Crystals that contain germanium: minimum direct gaps

For 10 crystals that contain germanium we have calculated the minimum direct gaps with G0W0@r2SCAN, using VASP, and the results are collected in the following table. All crystal structures were first relaxed with a different method, namely r2SCAN, and then used in these calculations. Unlike the other columns, the mean atomic mass is not calculated but follows from the formula alone.

\begin{tabular}{lrrr}
\hline
crystal & structure & mean atomic mass (u) & minimum direct gap (eV) \\
\hline
Si3GeO8 & Cmmm & 24 & 7.203 \\
GeO2 & P3\_121 & 35 & 6.576 \\
Li8GeSnO8 & Amm2 & 21 & 5.993 \\
Si2GeSnO8 & Pm & 31 & 4.971 \\
HfGeO4 & Cmmm & 53 & 3.718 \\
ZrSi2GeO8 & Pm & 29 & 3.645 \\
Ge3Se4O2 & P1 & 63 & 2.869 \\
Si2GeSn3N8 & Cm & 43 & 2.344 \\
BeGeAs2 & I-42d & 58 & 1.758 \\
ZnGeAs2 & I-42d & 72 & 1.112 \\
\hline
\end{tabular}

Of all the crystals in the table, Si3GeO8 has the largest minimum direct gap, 7.203 eV, and ZnGeAs2 the smallest, 1.112 eV. Crystals with a higher mean atomic mass tend to have a smaller minimum direct gap, though the rule is not without exceptions. Compare GeO2 with ZrSi2GeO8. The mean atomic mass is 35 u for GeO2 and 29 u for ZrSi2GeO8, so that of GeO2 is higher. Even so, the minimum direct gap of GeO2, 6.576 eV, is larger than that of ZrSi2GeO8, 3.645 eV. If we separate the 7 crystals that contain oxygen from the rest, the mean minimum direct gap is 4.996 eV in the first group and 1.738 eV in the second.